Tabulated are calculated density of states near the Fermi level and work function (r2SCAN, GPAW 26.7.0) for 11 films with (100) faces. All crystal structures had been relaxed with PBE prior to these calculations.

```
crystal        crystal structure                     film  DOS within 0.2 eV of the Fermi level (states/eV per atom)  work function (eV)
WMo(100)                    Cmmm                   11.1 Å                                                      0.867                 3.9
TiGa3(100)                I4/mmm                    5.7 Å                                                      0.735                 4.4
MoAs(100)                   Pnma                   12.1 Å                                                      0.704                 4.8
IrSi(100)                   Pnma                    8.4 Å                                                      0.582                 5.1
CoSbS(100)                Pmn2_1                    7.3 Å                                                      0.579                 4.9
LaAu2Si2(100)             I4/mmm                    8.8 Å                                                      0.504                 4.0
TiSi(100)                   Pnma                   13.1 Å                                                      0.474                 2.9
Pd2SiGe(100)              Pmn2_1                    5.2 Å                                                      0.367                 4.6
Al3Ga(100)                P2_1/m                   19.9 Å                                                      0.363                 4.3
NiRuSi4(100)                C2/m                   12.5 Å                                                      0.331                 5.1
In2BiSb(100)                   –  10 Å, Sb at the surface                                                      0.293                 4.2
```

Here the density of states near the Fermi level does not follow the work function in any evident way. The density of states near the Fermi level is highest for WMo(100), at 0.867 states/eV per atom, and lowest for In2BiSb(100), at 0.293 states/eV per atom.